**Films with (100) faces: band gap, ionisation energy and electron affinity**

This table contains calculated values of band gap, ionisation energy and electron affinity for 9 films with (100) faces. All calculations were done in VASP using r2SCAN. All structures used here had previously been relaxed with PBEsol.

```
crystal       crystal structure             film  band gap (eV)  ionisation energy (eV)  electron affinity (eV)
ZrO2(100)                Pca2_1           10.5 Å           4.03                    7.64                     3.6
Mg3Se2S(100)              I-4m2            4.1 Å           3.75                    6.40                     2.7
MgGeO3(100)                C2/m           12.4 Å           3.58                    8.30                     4.7
SiO2(100)              P4_12_12           10.1 Å           3.09                    8.08                     5.0
GeSnO4(100)             P-42_1m            4.6 Å           3.09                    8.84                     5.8
TiO2(100)                rutile            9.2 Å           2.82                    8.09                     5.3
Cd5SeS4(100)               Imm2            4.2 Å           2.45                    6.12                     3.7
SiGe(100)                 I-4m2  3.9 Å, H-capped           2.25                    5.13                     2.9
Ag2S(100)                  Cmcm            9.3 Å           1.76                    5.80                     4.0
```

- The electron affinity ranges from 2.7 eV for Mg3Se2S(100) to 5.8 eV for GeSnO4(100).
- A larger electron affinity usually goes together with a higher ionisation energy in this table.
- The trend is broken by Ag2S(100) and ZrO2(100). With 4.0 eV, Ag2S(100) has a larger electron affinity than ZrO2(100) with 3.6 eV, but the ionisation energy of Ag2S(100) (5.80 eV) is lower than that of ZrO2(100) (7.64 eV).
- The mean electron affinity is 4.9 eV for the 5 crystals that contain oxygen and 3.3 eV for all other crystals in the table.